Below are 13 films that contain oxygen. For each, the mean nearest-neighbour distance and surface energy were calculated. The calculations used MACE-MPA-0+D3(BJ) in MACE 0.3.16.

\begin{tabular}{lrrrr}
\hline
crystal & crystal structure & film & mean nearest-neighbour distance (Å) & surface energy (J/m²) \\
\hline
MgZnO2(11-20) & R-3m & 6.1 Å & 2.027 & 2.1 \\
SnO2(100) & P4\_2/mnm & 4.8 Å & 2.037 & 1.4 \\
GeO2(001) & rutile & 5.8 Å & 1.812 & 1.3 \\
TiGeO4(010) & Cmmm & 9.6 Å & 1.884 & 1.3 \\
CdSnO3(11-20) & R-3 & 5.5 Å & 2.076 & 1.3 \\
Mg2Ge3O8(100) & C2/m & 14.6 Å & 1.903 & 1.2 \\
SrCaTi2O6(100) & I-42m & 5.5 Å & 1.959 & 1.2 \\
Gd2O3(0001) & P-3m1 & 17.5 Å & 2.308 & 1.2 \\
ZrGeO4(100) & I-4m2 & 7.6 Å & 1.898 & 0.9 \\
ZnCdO2(11-20) & R3m & 6.9 Å & 1.989 & 0.9 \\
HfGeO4(100) & Cmmm & 6.5 Å & 1.897 & 0.8 \\
LaTaO4(110) & C2/m & 7.7 Å & 1.983 & 0.6 \\
Bi2SeO2(101) & I4/mmm & 3.7 Å & 2.317 & 0.6 \\
\hline
\end{tabular}

No clear trend links the mean nearest-neighbour distance to the surface energy in these crystals.